Table of crystals of four elements with their computed Fermi velocity and density of states near the Fermi level

For 6 crystals of four elements we calculated the Fermi velocity and density of states near the Fermi level with WC in GPAW, and the table collects the results. The crystal structures were relaxed beforehand with r2SCAN, and these calculations start from those structures. The column with the mean atomic mass needs no calculation at all. You can read it off the formula.

```
crystal           mean Fermi velocity (×10⁵ m/s)  DOS within 0.2 eV of the Fermi level (states/eV per atom)  mean atomic mass (u)
LiCdPtSn (F-43m)                           10.53                                                      0.243                108.28
HgSnTeS (P4/mmm)                            7.51                                                      0.253                119.74
InCuAgIr (Pmmm)                             6.72                                                      0.274                119.61
AlGaSbN (Pmm2)                              7.62                                                      0.309                 58.12
CoNiSiGe (Pmm2)                             3.05                                                      0.541                 54.59
HfTaSiC (R3m)                               3.92                                                      0.662                 99.88
```

In general, a higher density of states near the Fermi level comes with a lower Fermi velocity in this table, with some exceptions. Not every pair fits. For AlGaSbN the density of states near the Fermi level is 0.309 states/eV per atom and for HgSnTeS it is 0.253 states/eV per atom, so AlGaSbN is ahead there. Its Fermi velocity, however, is higher: 7.62 ×10⁵ m/s for AlGaSbN, 7.51 ×10⁵ m/s for HgSnTeS. Of all the crystals here, HfTaSiC has the highest density of states near the Fermi level, at 0.662 states/eV per atom, and LiCdPtSn has the lowest, at 0.243 states/eV per atom.